## Crystals that contain silver and their calculated elastic constant C11, density and elastic constant C12

For 11 crystals that contain silver, the following table gives the elastic constant C11, density and elastic constant C12 as calculated with MACE-MPA-0 in MACE 0.3.16.

| crystal | C11 (GPa) | density (g/cm³) | C12 (GPa) |
|---|---|---|---|
| CsAg3O2 (P-3m1) | 27 | 4.9 | 14 |
| NiCu2Ag (P4mm) | 194 | 9.2 | 66 |
| Na3Ag3I2O2 (P-4m2) | 60 | 5.5 | 33 |
| Ag3Au3Sn2 (P-6m2) | 86 | 12.2 | 67 |
| ScAl5Ag6O12 (P-31m) | 261 | 5.9 | 87 |
| Ni3AgBi (P-6m2) | 123 | 9.9 | 116 |
| Co3AgW2 (R-3m) | 382 | 13.5 | 187 |
| Ag3SbO4 (P-43n) | 94 | 6.6 | 62 |
| ScAgSi (P-62m) | 172 | 5.6 | 50 |
| NbAg (P4/mmm) | 228 | 9.4 | 99 |
| Y3Ag2 (P4/mbm) | 57 | 6.0 | 56 |

The elastic constant C12 is highest for Co3AgW2, at 187 GPa, and lowest for CsAg3O2, at 14 GPa. Crystals with a higher elastic constant C12 tend to have a higher density as well, though the relation is not strict. ScAl5Ag6O12 and NiCu2Ag go against this tendency: ScAl5Ag6O12 has the higher elastic constant C12 (87 GPa against 66 GPa), yet its density is lower (5.9 g/cm³ against 9.2 g/cm³). Splitting the table, we find a mean elastic constant C12 of 49 GPa for the 4 crystals that contain oxygen and of 92 GPa for the rest.